We calculated the mean nearest-neighbour distance and work function of 13 films with (10-10) faces with PBEsol in Quantum ESPRESSO, and the table collects the results.

\begin{tabular}{lrrrr}
\hline
crystal & crystal structure & film & mean nearest-neighbour distance (Å) & work function (eV) \\
\hline
ZrTi(10-10) & P-3m1 & 10.5 Å & 2.86 & 3.92 \\
RhPb(10-10) & P6/mmm & 13.1 Å & 2.72 & 4.06 \\
Ti2NbAl3(10-10) & P-3m1 & 3.9 Å & 2.67 & 4.12 \\
RuRe(10-10) & R-3m & 5.5 Å & 2.59 & 4.69 \\
TiPdGe(10-10) & P-62m & 7.6 Å & 2.53 & 4.36 \\
CoCuSn2(10-10) & P-3m1 & 13.8 Å & 2.51 & 4.30 \\
Zr3PN2(10-10) & – & 8 Å, P at the surface & 2.32 & 4.88 \\
YSc2N3(10-10) & P-3m1 & 11.3 Å & 2.13 & 3.65 \\
MoC(10-10) & – & 8 Å, C at the surface & 2.12 & 4.65 \\
Zr2TiN3(10-10) & P-3m1 & 10.9 Å & 2.10 & 3.60 \\
Ti3CN2(10-10) & P-3m1 & 7.8 Å & 1.97 & 3.90 \\
CuRhO2(10-10) & R-3m & 5.3 Å & 1.84 & 5.03 \\
CsC8(10-10) & P6/mmm & 17.2 Å & 1.62 & 2.86 \\
\hline
\end{tabular}

ZrTi(10-10) has the largest mean nearest-neighbour distance in the table, 2.86 Å, and CsC8(10-10) the smallest, 1.62 Å. The mean nearest-neighbour distance and the work function vary here without a clear connection. Although the mean nearest-neighbour distance of MoC(10-10) (2.12 Å) is close to that of Zr2TiN3(10-10) (2.10 Å), their work functions differ clearly: 4.65 eV against 3.60 eV.